# Computed linear thermal expansion coefficient at 300 K, Poisson's ratio, density and Debye temperature for a set of crystals of space group R3m that contain phosphorus

The table below lists the linear thermal expansion coefficient at 300 K, Poisson's ratio, density and Debye temperature of 11 crystals of space group R3m that contain phosphorus, all calculated with PET-OMAD-S in UPET 0.3.1.

\begin{tabular}{lrrrr}
\hline
crystal & linear thermal expansion at 300 K (×10⁻⁶/K) & Poisson's ratio & density (g/cm³) & elastic Debye temperature (K) \\
\hline
In2SbP & 7.42 & 0.3120 & 5.33 & 215.5 \\
AlInP2 & 3.73 & 0.2992 & 3.71 & 354.9 \\
In2AsP & 5.48 & 0.2960 & 5.20 & 256.6 \\
K4CdAsP & 32.73 & 0.2940 & 2.46 & 176.5 \\
GaInP2 & 4.70 & 0.2915 & 4.50 & 322.0 \\
InBPN & 4.25 & 0.2882 & 5.16 & 490.4 \\
Al4SbAs2P & 4.75 & 0.2822 & 3.60 & 351.3 \\
GaTlAsP & 6.60 & 0.2810 & 6.34 & 246.7 \\
Ga2PN & 6.64 & 0.2794 & 4.95 & 448.2 \\
AlGa3P4 & 4.46 & 0.2652 & 3.70 & 420.5 \\
Ga4SbAs2P & 6.31 & 0.2609 & 5.16 & 302.3 \\
\hline
\end{tabular}

On the whole, the Debye temperature is lower in crystals whose linear thermal expansion coefficient at 300 K is larger, although not in every case. A counterexample is provided by Ga2PN and GaInP2. With a linear thermal expansion coefficient at 300 K of 6.64 ×10⁻⁶/K, Ga2PN lies above GaInP2 at 4.70 ×10⁻⁶/K, but its Debye temperature, at 448.2 K, is higher than the 322.0 K found for GaInP2.

Compare GaTlAsP and Ga2PN: the linear thermal expansion coefficient at 300 K is 6.60 ×10⁻⁶/K and 6.64 ×10⁻⁶/K, nearly identical, whereas the Debye temperature is 246.7 K and 448.2 K. In this set, no crystal exceeds K4CdAsP in linear thermal expansion coefficient at 300 K (32.73 ×10⁻⁶/K), and none falls below AlInP2 (3.73 ×10⁻⁶/K).